# Worked example: change in volume per atom, maximum gap near the Fermi level, maximum atomic spin moment and distance to the site's neighbours of point defects in crystals that contain oxygen

The table below lists the change in volume per atom, maximum gap near the Fermi level, maximum atomic spin moment and distance to the site's neighbours of 14 point defects in crystals that contain oxygen. All values were calculated with PBE in VASP.

| crystal | crystal structure | defect | change in volume (%) | max. gap near the Fermi level (eV) | max. spin moment of an atom (μB) | mean distance to neighbours (Å) |
|---|---|---|---|---|---|---|
| ZrO2 | P4_2/nmc | La-doped, cell of 24 atoms | 4.78 | 4.0 | 0.1 | 2.4026 |
| ZnWO4 | P2/c | Nb-doped, cell of 24 atoms | 0.35 | 2.9 | 0.1 | 2.0281 |
| AlGa2InO6 | R3 | Pb-doped, cell of 40 atoms | 1.39 | 1.2 | 0.2 | 2.3422 |
| Ta3NbN4O4 | Cm | 12.5% C | 0.93 | 1.4 | 0.3 | 2.0015 |
| Li2PdO2 | Immm | 10% N | 0.86 | 0.5 | 0.3 | 2.0573 |
| BaO2 | I4/mmm | Lu-doped, cell of 24 atoms | −1.00 | 2.0 | 0.5 | 2.5813 |
| Li2ZrWO6 | R3 | 16.7% N | 2.00 | 1.8 | 0.5 | 2.2289 |
| LaYTa2O8 | P2 | N-doped, cell of 24 atoms | 0.73 | 2.5 | 0.5 | 1.9607 |
| MgZnO2 | Cm | 16.7% N | 1.68 | 0.8 | 0.5 | 2.0327 |
| Na2CuAgO4 | P-1 | N-doped, cell of 24 atoms | 0.55 | 0.6 | 0.6 | 1.9152 |
| MgZn5O6 | P3m1 | Cu-doped, cell of 36 atoms | −0.14 | 0.2 | 0.6 | 2.0115 |
| Mg2Zn3O5 | R-3m | Cu-doped, cell of 40 atoms | −0.02 | 0.3 | 0.6 | 2.1681 |
| TiVO3 | R3c | Sn-doped, cell of 40 atoms | 1.88 | 0.2 | 1.9 | 2.1000 |
| ScSbO4 | Cmmm | Mn-doped, cell of 24 atoms | −1.18 | 0.3 | 3.6 | 2.0396 |

In general, the maximum gap near the Fermi level tends to be smaller where the maximum atomic spin moment is larger. This is a tendency, not a strict rule. The trend does not hold everywhere. Compared with Pb-doped AlGa2InO6, N-doped LaYTa2O8 has a larger maximum atomic spin moment (0.5 μB against 0.2 μB), but its maximum gap near the Fermi level is larger (2.5 eV against 1.2 eV). A second case of this kind is given by Lu-doped BaO2 and Li2PdO2 with 10% N. The maximum atomic spin moment is 0.5 μB for Lu-doped BaO2 and 0.3 μB for Li2PdO2 with 10% N, so it is larger for Lu-doped BaO2. The maximum gap near the Fermi level, however, is 2.0 eV for Lu-doped BaO2 and 0.5 eV for Li2PdO2 with 10% N, which means that it is larger for Lu-doped BaO2. For the 3 crystals that contain magnesium, the maximum gap near the Fermi level averages 0.4 eV. The remaining crystals average 1.6 eV.